We calculated the density and lattice parameter a of 12 crystals of the CsCl type with CHGNet 0.3.0, running the calculations in the chgnet package. The table gathers the results. Note the difference in origin: the mean atomic mass follows from the formula, not from the calculations.

| crystal | density (g/cm³) | mean atomic mass (u) | a (Å) |
|---|---|---|---|
| CsAu | 6.38 | 164.94 | 4.411 |
| HfSb | 11.11 | 150.12 | 3.553 |
| TmZn | 8.94 | 117.16 | 3.518 |
| ErZn | 8.74 | 116.32 | 3.536 |
| InRh | 10.57 | 108.86 | 3.246 |
| CuPd | 10.31 | 84.98 | 3.014 |
| ScAg | 6.21 | 76.41 | 3.444 |
| CaCd | 4.39 | 76.24 | 3.864 |
| FeCo | 8.37 | 57.39 | 2.835 |
| TiFe | 6.67 | 51.86 | 2.956 |
| ScNi | 5.43 | 51.82 | 3.166 |
| AlCu | 5.64 | 45.26 | 2.988 |

Start by finding the ends of the range. CsAu has the largest lattice parameter a in the table, 4.411 Å, and FeCo has the smallest lattice parameter a, 2.835 Å. As a rough rule, crystals with a higher mean atomic mass also tend to have a larger lattice parameter a. TmZn and CaCd run against this tendency. TmZn has the higher mean atomic mass of the two (117.16 u and 76.24 u), while its lattice parameter a is smaller (3.518 Å and 3.864 Å). We can also point to FeCo and ScNi as an exception. The values of mean atomic mass are 57.39 u and 51.82 u, so FeCo has the higher mean atomic mass. Its lattice parameter a, though, is smaller than that of ScNi, with 2.835 Å against 3.166 Å.